**Minimum direct gap and electron affinity for films that contain oxygen: calculated values**

The table below lists minimum direct gap and electron affinity for 9 films that contain oxygen, all calculated with vdW-DF-C09 in SIESTA 5.4.2. The structures used here had already been relaxed with r2SCAN.

```
crystal	crystal structure	film	minimum direct gap (eV)	electron affinity (eV)
SrHfO3(100)	Pnma	5.8 Å	3.385	1.30
Y2HfO5(001)	Cmcm	16.1 Å	3.570	0.88
CaLaAlO4(100)	I4mm	7.4 Å	3.678	1.23
TaAlO4(110)	I4_1md	9.2 Å	2.899	5.02
HfSiO4(110)	I4_1/amd	7.0 Å	4.234	3.57
LiInSi2O6(001)	C2/c	7.6 Å	1.411	4.61
MgO(11-20)	wurtzite	6.6 Å	3.156	2.32
HfSnO4(010)	Pnc2	4.9 Å	2.247	5.37
Li2TaNbO6(11-20)	R-3	7.7 Å	2.724	4.12
```

The minimum direct gap and the electron affinity tend to move in opposite directions: where the minimum direct gap is larger, the electron affinity is mostly smaller. Look at HfSiO4(110) and SrHfO3(100) to see that the rule is not strict: HfSiO4(110) has a larger minimum direct gap (4.234 eV against 3.385 eV), but a larger electron affinity (3.57 eV against 1.30 eV). Of all entries, HfSiO4(110) has the largest minimum direct gap, at 4.234 eV, and LiInSi2O6(001) the smallest, at 1.411 eV.